# Overview of formation energy, band gap and lattice parameter a for crystals of space group R3c that contain oxygen

Below are 8 crystals of space group R3c that contain oxygen with their formation energy, band gap and lattice parameter a, as calculated in SIESTA 5.4.2 with PW91. The mean atomic mass column is taken from the formula rather than from the calculations.

| crystal | formation energy (eV/atom) | band gap (eV) | a (Å) | mean atomic mass (u) |
|---|---|---|---|---|
| AlBiO3 | −2.1070 | 2.630 | 5.4277 | 57 |
| ScBiO3 | −2.4155 | 2.913 | 5.7805 | 60 |
| AlGaO3 | −2.4546 | 3.510 | 4.9476 | 29 |
| ScInO3 | −2.6057 | 2.520 | 5.4855 | 42 |
| LiNbO3 | −2.6801 | 3.344 | 5.2098 | 30 |
| LiTaO3 | −2.9044 | 3.646 | 5.2087 | 47 |
| ScAlO3 | −3.3343 | 4.694 | 5.1162 | 24 |
| YScO3 | −3.6670 | 4.541 | 5.5930 | 36 |

There is a rough trend that the lattice parameter a is larger where the mean atomic mass is higher. AlBiO3 and YScO3 go the other way. Although the mean atomic mass of AlBiO3 (57 u) is higher than that of YScO3 (36 u), the lattice parameter a of AlBiO3 (5.4277 Å) is smaller than that of YScO3 (5.5930 Å).

As is usual for PW91, the band gaps here are likely smaller than measured values.